For 20 crystals that contain iron, the following table gives the maximum atomic spin moments as calculated with PBE in CP2K. The crystal structures come from an earlier relaxation with PBEsol. Unlike the other values, the mean atomic mass follows from the formula and requires no calculation.

| crystal | mean atomic mass (u) | max. spin moment of an atom (μB) |
|---|---|---|
| Fe2PO5 (I4_1/amd) | 27.8 | 3.90 |
| CaFe2O4 (Cmcm) | 30.8 | 3.61 |
| Ga2FeO4 (spinel) | 37.0 | 3.74 |
| SrFeCuO3 (P2/m) | 42.5 | 2.82 |
| Fe4N (Pm-3m) | 47.5 | 3.02 |
| LaFeO3 (P3m1) | 48.6 | 4.09 |
| Fe2SnPbO6 (R3) | 53.4 | 3.93 |
| BaFe2S4 (P6_322) | 53.9 | 2.97 |
| AlFeBi2O6 (R3) | 59.7 | 4.13 |
| CdFe2Co4Si (R-3m) | 61.0 | 2.86 |
| ScFeBi2O6 (R3) | 61.5 | 4.14 |
| Fe2CoRh (Heusler) | 68.4 | 3.04 |
| FeMo (Cmmm) | 75.9 | 2.25 |
| FeRu (CsCl type) | 78.5 | 2.72 |
| LaFePdGe2 (F222) | 89.3 | 2.47 |
| LuFe2 (cubic Laves) | 95.6 | 1.85 |
| FeSn2 (I4/mcm) | 97.8 | 1.94 |
| FeSb3 (Im-3) | 105.3 | 1.06 |
| LaFe4Sb12 (Im-3) | 107.3 | 0.35 |
| FeW (Cmmm) | 119.8 | 2.12 |

The maximum atomic spin moment ranges from 0.35 μB for LaFe4Sb12 to 4.14 μB for ScFeBi2O6. The maximum atomic spin moment and the mean atomic mass largely run against each other: a larger maximum atomic spin moment usually comes with a lower mean atomic mass. ScFeBi2O6 and SrFeCuO3 go against this tendency: ScFeBi2O6 has the larger maximum atomic spin moment (4.14 μB against 2.82 μB), yet its mean atomic mass is higher (61.5 u against 42.5 u). Of the crystals in the table, 8 contain oxygen. Their mean maximum atomic spin moment is 3.79 μB, that of the others 2.22 μB.